This table holds calculated degree of spin polarisation near the Fermi level and net spin moment per atom for 15 crystals of space group Cmmm that contain cobalt. I ran the calculations in FLEUR MaX-R8.1 at the PBE level. The column with the mean atomic mass is taken from the formula, not from the calculations.

| crystal | mean atomic mass (u) | degree of spin polarisation (%) | net moment per atom (μB) |
|---|---|---|---|
| Al3CoNi2 | 43 | 3.97 | 0.056 |
| FeCoCl2F2 | 37 | 9.93 | 0.232 |
| CoNiPdPt | 105 | 62.19 | 0.809 |
| CoCu | 61 | 66.36 | 0.818 |
| Co2PdPt | 105 | 69.50 | 1.137 |
| Co2NiPt | 93 | 70.24 | 1.152 |
| CoRu | 80 | 16.86 | 1.241 |
| Mn3CoNi4 | 57 | 29.65 | 1.838 |
| Fe4Co3Pd | 63 | 69.69 | 2.130 |
| Fe4Co3Ni | 57 | 69.05 | 2.133 |
| Fe4Co3Pt | 74 | 68.97 | 2.143 |
| MnFe4Co3 | 57 | 10.82 | 2.186 |
| Fe7Co | 56 | 23.82 | 2.211 |
| Fe5Co3 | 57 | 43.28 | 2.265 |
| Fe3Co | 57 | 9.96 | 2.289 |

The degree of spin polarisation near the Fermi level tends to grow with the mean atomic mass, with some exceptions. The tendency does not hold for CoRu and Fe4Co3Ni. The mean atomic mass of CoRu is higher (80 u against 57 u), but its degree of spin polarisation near the Fermi level (16.86 %) is lower than that of Fe4Co3Ni (69.05 %). Down the group the degree of spin polarisation near the Fermi level changes direction along the way: Fe4Co3Ni 69.05 %, Fe4Co3Pd 69.69 %, Fe4Co3Pt 68.97 %. In this table the highest degree of spin polarisation near the Fermi level belongs to Co2NiPt, with 70.24 %, and the lowest degree of spin polarisation near the Fermi level to Al3CoNi2, with 3.97 %.